Using Stillinger-Weber in LAMMPS 22 Jul 2025, the density and shear modulus were calculated for 13 crystals that contain selenium, and these values make up the table below. The column for mean atomic mass follows from the formula alone and is therefore not a calculated result.

| crystal | mean atomic mass (u) | density (g/cm³) | shear modulus (GPa) |
|---|---|---|---|
| ZnHg3Te2Se2 (Cm) | 135.0 | 7.64 | 18.0 |
| Zn3Hg3Te5Se (P31m) | 126.2 | 7.04 | 17.4 |
| Zn2Cd2Hg2Se3S3 (Pc) | 90.8 | 6.14 | 29.2 |
| Cd6Te5Se (Cm) | 116.0 | 5.86 | 21.3 |
| Zn2Cd2Te3Se (P3m1) | 102.2 | 5.76 | 22.6 |
| Cd6TeSe4S (Cm) | 95.8 | 5.65 | 29.9 |
| Cd5HgSe2S4 (P3m1) | 87.4 | 5.62 | 34.5 |
| Cd5Se4S (Imm2) | 91.0 | 5.58 | 33.0 |
| Zn2Cd3Te2Se2S (Cm) | 91.3 | 5.57 | 26.7 |
| Zn5Te2Se3 (R3m) | 81.9 | 5.42 | 32.6 |
| Zn5Te2SeS2 (C222_1) | 72.5 | 5.03 | 30.7 |
| ZnCd3SeS3 (Pmm2) | 72.2 | 4.94 | 39.3 |
| Zn4Cd4TeSeS6 (Fmm2) | 69.4 | 4.88 | 32.2 |

The shear modulus and the mean atomic mass appear to be inversely linked, since a higher shear modulus generally comes with a lower mean atomic mass in this set. One exception can be seen when comparing Cd5HgSe2S4 with Zn4Cd4TeSeS6. Although Cd5HgSe2S4 has the higher shear modulus (34.5 GPa against 32.2 GPa), its mean atomic mass of 87.4 u is higher than that of Zn4Cd4TeSeS6, which is 69.4 u. At 39.3 GPa, the shear modulus of ZnCd3SeS3 is the highest in the table, whereas Zn3Hg3Te5Se has the lowest shear modulus, with 17.4 GPa.